# Crystals that contain copper, computed density and mean nearest-neighbour distance

For 14 crystals that contain copper, density and mean nearest-neighbour distance were calculated with r2SCAN, using VASP 6.6.1. The results are tabulated below. Mean atomic mass is not a calculated result. It follows from the formula.

```
crystal                mean atomic mass (u)  density (g/cm³)  mean nearest-neighbour distance (Å)
Sc4CuAu3 (Im-3m)                      104.3             9.17                                 2.91
MgCuPI (P4/mmm)                        61.4             4.94                                 2.73
In2CuAgAu (P3m1)                      119.6            10.16                                 2.72
CuAuBiSb (P3m1)                       147.8            10.94                                 2.71
Al3CuAg (Cm)                           50.5             5.52                                 2.64
In2Cu3Ge (Amm2)                        82.2             8.23                                 2.63
TiCuMo (half-Heusler)                  69.1             6.40                                 2.60
Ti3Cu5IrW (Amm2)                       83.7            10.13                                 2.58
Al4CuRu (Cmmm)                         45.4             5.44                                 2.57
Al2CuIr (Cmme)                         77.4             9.68                                 2.54
CoCu4 (R-3m)                           62.6             9.14                                 2.51
K2CuF4 (P2_1/c)                        31.1             3.23                                 2.10
In2CuO4 (spinel)                       51.0             6.64                                 2.07
CeZnCuO4 (I4mm)                        47.6             6.58                                 2.03
```

The table shows a tendency for mean atomic mass to follow density. Crystals with a higher density mostly have a higher mean atomic mass. Compare CeZnCuO4 and MgCuPI: density is 6.58 g/cm³ and 4.94 g/cm³, mean atomic mass is 47.6 u and 61.4 u. So CeZnCuO4 has the higher density but the lower mean atomic mass.

The volume per atom of MgCuPI is 20.667 Å³, compared with 12.008 Å³ for CeZnCuO4. This is why MgCuPI ends up less dense although its atoms are heavier. Density is mean atomic mass over volume per atom. Likewise, In2CuO4 does not follow the tendency when set against TiCuMo. Its density is higher (6.64 g/cm³ compared with 6.40 g/cm³), and still its mean atomic mass is lower (51.0 u compared with 69.1 u). Despite heavier atoms, TiCuMo is less dense than In2CuO4. Its atoms take up more room, 17.942 Å³ per atom against 12.759 Å³. With density equal to mean atomic mass over volume per atom, that explains the difference. Density ranges from 3.23 g/cm³ for K2CuF4 to 10.94 g/cm³ for CuAuBiSb. The 3 crystals that contain gold have a mean density of 10.09 g/cm³. The others average 6.90 g/cm³.